For 7 crystals of three elements, the table gives the elastic constant C12, elastic constant C33, density and mean nearest-neighbour distance. These values come from calculations with PET-OMat-S, carried out in UPET.

```json
[
  {"crystal": "Ni3IrSi2", "structure": "P-3m1", "C12 (GPa)": 214.92, "C33 (GPa)": 341.7, "density (g/cm³)": 10.1, "mean nearest-neighbour distance (Å)": 2.376},
  {"crystal": "Ru4SiGe", "structure": "P-6", "C12 (GPa)": 208.06, "C33 (GPa)": 323.1, "density (g/cm³)": 9.9, "mean nearest-neighbour distance (Å)": 2.421},
  {"crystal": "ZrMoN2", "structure": "P4/mmm", "C12 (GPa)": 292.53, "C33 (GPa)": 524.6, "density (g/cm³)": 8.0, "mean nearest-neighbour distance (Å)": 2.229},
  {"crystal": "SrPt2O6", "structure": "P-31m", "C12 (GPa)": 100.42, "C33 (GPa)": 89.0, "density (g/cm³)": 7.2, "mean nearest-neighbour distance (Å)": 2.056},
  {"crystal": "Sc7InN8", "structure": "R-3m", "C12 (GPa)": 99.87, "C33 (GPa)": 390.6, "density (g/cm³)": 4.8, "mean nearest-neighbour distance (Å)": 2.263},
  {"crystal": "Sc4GaN5", "structure": "R3m", "C12 (GPa)": 99.16, "C33 (GPa)": 242.6, "density (g/cm³)": 3.8, "mean nearest-neighbour distance (Å)": 2.071},
  {"crystal": "Ca2CuS3", "structure": "P-6", "C12 (GPa)": 71.16, "C33 (GPa)": 48.8, "density (g/cm³)": 2.4, "mean nearest-neighbour distance (Å)": 2.388}
]
```

There is a tendency here: where the elastic constant C12 is higher, the density is mostly higher as well. One exception is ZrMoN2 compared with Ni3IrSi2. Although the elastic constant C12 of ZrMoN2 is higher, at 292.53 GPa against 214.92 GPa, its density of 8.0 g/cm³ is lower than the 10.1 g/cm³ of Ni3IrSi2. Of all the crystals listed, ZrMoN2 has the highest elastic constant C12 (292.53 GPa) and Ca2CuS3 the lowest (71.16 GPa).